Below are 11 films that contain cadmium. Their surface energy and mean nearest-neighbour distance were calculated with MACE-MPA-0+D3(BJ). The program was MACE.

```
crystal	crystal structure	film	surface energy (J/m²)	mean nearest-neighbour distance (Å)
InCdAgSe3(010)	Cm	6.4 Å	0.47	2.5755
CdBiS2Br(100)	C2/m	19.9 Å	0.54	2.6343
Cd4Te2SeS(010)	Cm	8.8 Å	0.34	2.6227
CdSiN2(11-20)	R3m	9.5 Å	0.72	1.8352
CdSeO4(100)	Pmn2_1	6.6 Å	0.55	1.7664
Cd3Hg2SeS4(11-20)	R3m	8.5 Å	0.41	2.5213
CdTe(110)	zinc blende	9.4 Å	0.32	2.7963
CdSnO3(11-20)	R-3	11.0 Å	1.41	2.0855
CdPbSeS(11-20)	R3m	6.1 Å	0.55	2.6190
Mg2CdSeS2(100)	Cmc2_1	18.5 Å	0.71	2.4545
Mg5CdO6(100)	C2/m	4.6 Å	2.67	2.0773
```

Mg5CdO6(100) has the highest surface energy, with 2.67 J/m². CdTe(110) has the lowest, with 0.32 J/m². Crystals with a higher surface energy mostly have a smaller mean nearest-neighbour distance. An exception is CdSnO3(11-20). Its surface energy of 1.41 J/m² is higher than the 0.55 J/m² of CdSeO4(100). Its mean nearest-neighbour distance of 2.0855 Å is larger than the 1.7664 Å of CdSeO4(100). 3 crystals in the table contain oxygen. Their mean surface energy is 1.54 J/m². The mean for the others is 0.51 J/m². CdSiN2(11-20) and Mg2CdSeS2(100) have nearly the same surface energy: 0.72 J/m² and 0.71 J/m². Their mean nearest-neighbour distances differ clearly: 1.8352 Å and 2.4545 Å.